Listed below are 7 crystals of four elements together with their transverse speed of sound, minimum optical phonon frequency, Young's modulus and longitudinal speed of sound, as calculated with MACE-MPA-0 using MACE 0.3.16.

| crystal | structure | transverse speed of sound (km/s) | min. optical phonon at Γ (cm⁻¹) | Young's modulus (GPa) | longitudinal speed of sound (km/s) |
|---|---|---|---|---|---|
| YSc2AlO6 | P-6m2 | 3.46 | -167.2 | 128.3 | 7.2 |
| Cd3TeSeS | P3m1 | 1.62 | 29.9 | 36.5 | 3.3 |
| Al4Ga3As3P4 | R3m | 3.35 | 41.3 | 104.9 | 6.2 |
| TiTaTe2Se2 | Pm | 1.48 | 65.2 | 34.0 | 2.4 |
| Sc2ZrPbO6 | Pmn2_1 | 3.20 | 67.5 | 166.7 | 6.1 |
| TaMo2CN2 | Amm2 | 3.81 | 131.4 | 424.4 | 7.5 |
| MnFeCoNi5 | Pmm2 | 3.39 | 145.4 | 249.3 | 6.1 |

Among these crystals, TaMo2CN2 has the highest Young's modulus, at 424.4 GPa, and TiTaTe2Se2 the lowest, at 34.0 GPa. A crystal with a higher transverse speed of sound usually also has a higher Young's modulus, with some exceptions. YSc2AlO6 and Sc2ZrPbO6 run against this tendency. YSc2AlO6 has the higher transverse speed of sound of the two (3.46 km/s and 3.20 km/s), while its Young's modulus is lower (128.3 GPa and 166.7 GPa). Imaginary phonon frequencies are listed in the table as negative values. Any such entry indicates that the structure, as given, is not stable.